Crystals that contain niobium: Fermi velocity, formation energy and volume per atom

Listed here are 11 crystals that contain niobium with their Fermi velocity, formation energy and volume per atom. All values were calculated with r2SCAN in the unnamed plane-wave code.

```
crystal                mean Fermi velocity (×10⁵ m/s)  formation energy (eV/atom)  volume per atom (Å³)
Nb2CuRu (Cmmm)                                   4.69                      −0.076                 15.34
TaNbP2 (P3m1)                                    2.38                      −0.216                 19.74
NbWC (R3m)                                       5.13                      −0.254                 13.22
NbRuSi (half-Heusler)                            3.23                      −0.383                 17.00
NbPtRu2 (P4/mmm)                                 4.85                      −0.444                 14.77
TiNbSi2 (Immm)                                   5.62                      −0.461                 15.14
Nb2GaC (R-3m)                                    5.04                      −0.548                 14.60
NbVBC (P3m1)                                     5.53                      −0.598                 10.48
HfNbB2 (R-3m)                                    6.87                      −0.608                 13.06
ZrNbC2 (R-3m)                                    6.58                      −0.906                 12.08
NbVN2 (P3m1)                                     2.83                      −0.938                 11.81
```

Of all entries, TaNbP2 has the largest volume per atom (19.74 Å³) and NbVBC the smallest (10.48 Å³). There is a tendency for the formation energy to be higher where the volume per atom is larger. Compared with NbWC, TiNbSi2 has the larger volume per atom (15.14 Å³ against 13.22 Å³), but its formation energy, −0.461 eV/atom, is lower than the −0.254 eV/atom of NbWC. Likewise, the pair of ZrNbC2 and NbVBC does not follow the pattern, since ZrNbC2 has the larger volume per atom (12.08 Å³ against 10.48 Å³) while its formation energy (−0.906 eV/atom) is lower than that of NbVBC (−0.598 eV/atom). A mean volume per atom of 12.60 Å³ holds for the 4 crystals that contain carbon, against 15.27 Å³ for all others. For NbWC and HfNbB2, the volume per atom is nearly identical (13.22 Å³, 13.06 Å³), while the formation energy is −0.254 eV/atom and −0.608 eV/atom respectively.